## Computed band gaps for a set of crystals that contain boron

Listed below are the band gaps of 11 crystals that contain boron, as obtained from calculations at the LDA level with Quantum ESPRESSO 7.5. Structural relaxation was carried out beforehand with a different method, r2SCAN. The column for mean atomic mass is derived from the chemical formulae rather than from the calculations. Calculations of this kind do not establish whether all of these crystals can be made, and some of them exist only on paper.

| crystal | structure | mean atomic mass (u) | band gap (eV) |
|---|---|---|---|
| NaBF4 | Cmcm | 18 | 7.893 |
| BP | zinc blende | 21 | 1.177 |
| LaScB2O6 | R-3 | 30 | 4.617 |
| B3As2N | Imm2 | 33 | 0.192 |
| GaInBN3 | Imm2 | 40 | 1.065 |
| CaBAs | C2/m | 42 | 0.000 |
| GaInBP3 | Imm2 | 48 | 0.321 |
| La3Ni2B2N3 | I4/mmm | 60 | 0.000 |
| Nb6BC3 | Amm2 | 60 | 0.000 |
| GaInBAs3 | Imm2 | 70 | 0.000 |
| Al2BSb3 | I-4m2 | 72 | 0.146 |

Crystals with a higher mean atomic mass tend to have a smaller band gap, although the trend is not without exceptions. An exception is Al2BSb3. Its mean atomic mass (72 u) is higher than that of CaBAs (42 u), yet its band gap, 0.146 eV, is larger than the 0.000 eV of CaBAs.